The formation energy, density and lattice parameter a given here for 10 crystals of space group P-42m that contain arsenic were calculated, with PBE as the method and VASP as the code. Unlike the other columns, the mean atomic mass is simply worked out from the formula.

```
crystal	formation energy (eV/atom)	density (g/cm³)	a (Å)	mean atomic mass (u)
MnAg7As4	0.125	7.3	6.36	92
MgSn5As4	0.082	5.0	6.63	92
Cu2AuAsTe4	-0.016	6.6	6.14	114
MgCd5As4	-0.021	5.6	6.42	89
MgZn5As4	-0.058	5.0	6.02	65
In4Sb2AsP	-0.143	5.2	6.35	101
In4SbAs2P	-0.182	5.2	6.25	95
AlGa2AsN4	-0.200	4.9	4.65	37
Mg7MnAs4	-0.217	3.1	6.22	44
Al5Ga2AsN8	-0.788	4.1	4.51	29
```

MnAg7As4 has the highest density in the table, 7.3 g/cm³, and Mg7MnAs4 the lowest, 3.1 g/cm³. As a rule, the formation energy tends to be higher where the density is higher. Against the tendency, the formation energy of MgCd5As4 is lower than that of MgSn5As4 (−0.021 eV/atom against 0.082 eV/atom), even though MgCd5As4 has the higher density (5.6 g/cm³ against 5.0 g/cm³). The tendency also fails for In4SbAs2P and MgZn5As4. Although the density of In4SbAs2P (5.2 g/cm³) is higher than that of MgZn5As4 (5.0 g/cm³), the formation energy of In4SbAs2P (−0.182 eV/atom) is lower than that of MgZn5As4 (−0.058 eV/atom).